Calculations with PBE, run in SIESTA, gave the density of states near the Fermi level and work function of 11 films with (10-10) faces, which are listed in the table. Before these calculations, the structures were relaxed with PBEsol.

```
crystal	crystal structure	film	DOS within 0.2 eV of the Fermi level (states/eV per atom)	work function (eV)
LiC6(10-10)	P6/mmm	11.2 Å	0.28	5.5
MoN(10-10)	NiAs type	10.0 Å	0.74	3.8
FeCo(10-10)	R-3m	5.0 Å	1.23	4.1
FeNi(10-10)	R-3m	5.7 Å	1.09	4.2
LiTlGe(10-10)	P6_3mc	3.9 Å	0.54	3.6
Li5Al4(10-10)	P-3m1	15.4 Å	0.27	3.1
TiMoN2(10-10)	P-3m1	4.9 Å	0.51	4.0
Ta2C(10-10)	CdI2 type	16.1 Å	0.55	3.1
ScAgGe(10-10)	P-62m	15.7 Å	0.40	4.0
TaSiC2(10-10)	P6_3mc	11.1 Å	0.21	4.7
ZrRuAs(10-10)	P-62m	5.7 Å	0.74	3.3
```

In this set, the density of states near the Fermi level was highest for FeCo(10-10), with 1.23 states/eV per atom, and lowest for TaSiC2(10-10), with 0.21 states/eV per atom. The values did not reveal any clear link between the density of states near the Fermi level and the work function. We compared the 3 crystals that contain carbon with the rest: their mean density of states near the Fermi level was 0.35 states/eV per atom, compared with 0.69 states/eV per atom for the others.